Listed here are basal-plane phonon-limited resistivity at 300 K, Young's modulus and electron–phonon coupling constant for 11 crystals of space group P6/mmm. The values were obtained from calculations with r2SCAN in the unnamed plane-wave code.

| crystal | basal-plane phonon-limited resistivity at 300 K (μΩ cm) | Young's modulus (GPa) | electron–phonon coupling λ |
|---|---|---|---|
| TiB2 | 6.40 | 599.9 | 0.1 |
| HfB2 | 4.71 | 571.6 | 0.1 |
| CoSn | 51.52 | 205.5 | 0.2 |
| VB2 | 9.31 | 596.7 | 0.3 |
| Ti | 58.00 | 176.5 | 0.4 |
| Hf | 34.94 | 172.9 | 0.4 |
| YB2 | 14.16 | 359.4 | 0.4 |
| LaCu2 | 16.85 | 47.0 | 0.5 |
| MgB2 | 6.65 | 299.1 | 0.7 |
| NbB2 | 9.84 | 513.8 | 0.8 |
| TaB2 | 11.69 | 512.8 | 1.1 |

- The highest Young's modulus in the table is found for TiB2 (599.9 GPa), the lowest for LaCu2 (47.0 GPa).
- Crystals with a higher Young's modulus mostly have a lower basal-plane phonon-limited resistivity at 300 K.
- Not all crystals follow this pattern. For CoSn, the Young's modulus is 205.5 GPa and thus higher than the 47.0 GPa of LaCu2, while the basal-plane phonon-limited resistivity at 300 K of CoSn (51.52 μΩ cm) is higher than that of LaCu2 (16.85 μΩ cm).
- The Young's modulus decreases steadily down the group in the series VB2 596.7 GPa, NbB2 513.8 GPa, TaB2 512.8 GPa, in which only one element is varied.